### Density and volume per atom of crystals of space group Cmmm

Using GPAW 26.7.0 and PBEsol, the density and volume per atom were calculated for 10 crystals of space group Cmmm. The results are tabulated below. The mean atomic mass column follows from the formula of each crystal and is included for reference.

| crystal | density (g/cm³) | volume per atom (Å³) | mean atomic mass (u) |
|---|---|---|---|
| TaW3 | 18.9 | 16.10 | 183 |
| Ta3VC4 | 12.7 | 10.51 | 80 |
| In3Ni2Au | 9.9 | 18.39 | 110 |
| NbW3O8 | 9.6 | 11.17 | 64 |
| TaAl4W | 8.4 | 15.62 | 79 |
| Nb2CN | 8.2 | 10.72 | 53 |
| LiAg2Br3 | 5.7 | 22.37 | 77 |
| TiNi2PtSi8 | 5.6 | 14.57 | 49 |
| CdCoF4 | 5.2 | 13.27 | 41 |
| NaLiTa2S6 | 4.9 | 19.71 | 58 |

The largest volume per atom in the table belongs to LiAg2Br3 (22.37 Å³), and the smallest to Ta3VC4 (10.51 Å³). Comparing the mean atomic mass with the volume per atom across the table reveals no consistent pattern. Although their mean atomic masses are almost equal, at 80 u and 79 u, Ta3VC4 and TaAl4W differ markedly in volume per atom: 10.51 Å³ against 15.62 Å³.